Data set on crystals of space group P-43m that contain sulfur, with band gap, static permittivity and mean nearest-neighbour distance

The values below were calculated, not measured. They cover band gap, static permittivity and mean nearest-neighbour distance for 11 crystals of space group P-43m that contain sulfur and were obtained with r2SCAN in the unnamed code. Unlike the other columns, the mean atomic mass followed directly from the formula.

```
crystal  band gap (eV)  static relative permittivity  mean atomic mass (u)  mean nearest-neighbour distance (Å)
Be4SO3           3.345                           9.3                 14.51                               1.7515
Be4SeS3          3.116                           7.2                 26.40                               2.1312
Be4Se3S          3.054                           7.4                 38.13                               2.1738
Be4S3O           2.973                           8.5                 18.53                               1.8833
MgZn3S4          2.941                           8.0                 43.59                               2.3540
Zn4SeS3          2.401                           8.8                 54.58                               2.3540
Zn3CdS4          2.296                           8.8                 54.60                               2.3687
TaCu3S4          2.094                           6.1                 62.48                               2.3247
ZnCd3S4          1.739                           9.1                 66.36                               2.4248
Zn4TeS3          1.724                           9.4                 60.66                               2.3935
Cd4SeS3          1.381                           9.4                 78.10                               2.5630
```

Of the crystals listed, Be4SO3 had the largest band gap, 3.345 eV, and Cd4SeS3 the smallest band gap, 1.381 eV. A tendency showed between mean atomic mass and band gap: as one rose, the other mostly fell. The comparison of Be4SeS3 with Be4S3O ran the other way. With 26.40 u against 18.53 u, Be4SeS3 had the higher mean atomic mass, yet its band gap of 3.116 eV was larger than the 2.973 eV of Be4S3O. Crystals that contain beryllium, 4 in all, averaged 3.122 eV in band gap, against 2.082 eV for the remaining ones.